The table below lists the Young's modulus and maximum zone-centre phonon frequency without LO shift of 17 crystals of space group Pmm2, all calculated with PBEsol in VASP 6.6.1.

| crystal | Young's modulus (GPa) | max. phonon at Γ, no LO shift (cm⁻¹) |
|---|---|---|
| GaInBiAs | 53 | 209.42 |
| Al5InP6 | 111 | 452.05 |
| ZrHfTeO3 | 69 | 614.24 |
| Hg4TeSe3 | 38 | 168.12 |
| Ga2In2Bi3As | 47 | 200.64 |
| Al2SbAs | 85 | 292.76 |
| Al4Sb3P | 81 | 393.46 |
| Li2TaNbO6 | 181 | 873.80 |
| Ga2In2Sb3As | 65 | 221.05 |
| KCuAgI3 | 20 | 145.19 |
| SrSn2PbO6 | 199 | 735.13 |
| GaInSbP | 77 | 299.27 |
| KLaZr2O6 | 185 | 747.08 |
| Al4SbAs3 | 92 | 369.91 |
| Al4Bi2SbP | 71 | 360.77 |
| GaInAsP | 93 | 318.52 |
| Ga5InP6 | 122 | 379.42 |

If you plot the Young's modulus against the maximum zone-centre phonon frequency without LO shift, most points follow a rising trend, so a higher maximum zone-centre phonon frequency without LO shift usually means a higher Young's modulus. Contrary to this tendency, ZrHfTeO3 has a higher maximum zone-centre phonon frequency without LO shift than GaInAsP (614.24 cm⁻¹ against 318.52 cm⁻¹), while its Young's modulus is lower (69 GPa against 93 GPa). The Young's modulus is highest for SrSn2PbO6, at 199 GPa, and lowest for KCuAgI3, at 20 GPa.